Below are 8 crystals of space group R3m that contain carbon. For each, the table gives bulk modulus, Young's modulus and Debye temperature as calculated with PET-OMat-S in UPET.

| crystal | bulk modulus (GPa) | Young's modulus (GPa) | elastic Debye temperature (K) |
|---|---|---|---|
| VInC2 | 132.91 | 111 | 375.4 |
| VTlC2 | 113.65 | 116 | 320.5 |
| VGaC2 | 155.03 | 134 | 461.6 |
| VAlC2 | 163.69 | 151 | 582.3 |
| HfTiC | 134.60 | 165 | 361.7 |
| Ti2Si3C5 | 179.96 | 223 | 734.4 |
| TaVMoC2 | 255.76 | 329 | 522.3 |
| Zr2Ti5C3N4 | 248.77 | 388 | 784.5 |

For Debye temperature, the top value is 784.5 K, for Zr2Ti5C3N4. The bottom value is 320.5 K, for VTlC2. The bulk modulus follows the Debye temperature in most cases. A higher Debye temperature tends to mean a higher bulk modulus. Ti2Si3C5 goes against this: its Debye temperature is higher than that of TaVMoC2 (734.4 K against 522.3 K), yet its bulk modulus is lower (179.96 GPa against 255.76 GPa). Split the table by whether the crystals contain vanadium. The 5 that do have a mean Debye temperature of 452.4 K. The others average 626.9 K.